Calculated volume per atom and density of crystals of space group P-3m1 that contain oxygen

Calculations with PET-MAD-S 1.6 in UPET 0.3.1 gave volume per atom and density for 15 crystals of space group P-3m1 that contain oxygen. The table collects the results. The mean atomic mass is not a calculated result. It follows directly from the formula.

```
crystal      mean atomic mass (u)  volume per atom (Å³)  density (g/cm³)
Ba3SrTa2O9                   67.0                 15.51              7.2
Li2Mg2Pb2O5                  50.6                 11.89              7.1
Sb2O3                        58.3                 14.07              6.9
ScInAg2O4                    54.9                 14.25              6.4
LuYO3                        62.4                 13.10              7.9
KAlMo2O8                     32.2                 15.72              3.4
Nb2SnO6                      44.5                 11.39              6.5
Ca2Li2Mg2O5                  20.2                 10.53              3.2
AlGa2InO6                    37.7                 10.63              5.9
GaInCu2O4                    47.0                 12.27              6.4
WMo2O9                       43.3                 13.64              5.3
Mg2ZnO3                      27.0                  9.45              4.7
As2O3                        39.6                 11.56              5.7
Zr4Mo2NO                     73.4                 16.11              7.6
Lu2Ge2O5                     63.9                 15.90              6.7
```

For Zr4Mo2NO the volume per atom is 16.11 Å³. No crystal in the table goes above that. For Mg2ZnO3 it is 9.45 Å³, and none goes below. There is a trend here. As the volume per atom goes up, the mean atomic mass tends to go up too. Expect some exceptions. Not every pair follows the trend. For KAlMo2O8 the volume per atom is 15.72 Å³ and the mean atomic mass is 32.2 u. For Li2Mg2Pb2O5 they are 11.89 Å³ and 50.6 u. So KAlMo2O8 has the larger volume per atom, but its mean atomic mass is lower.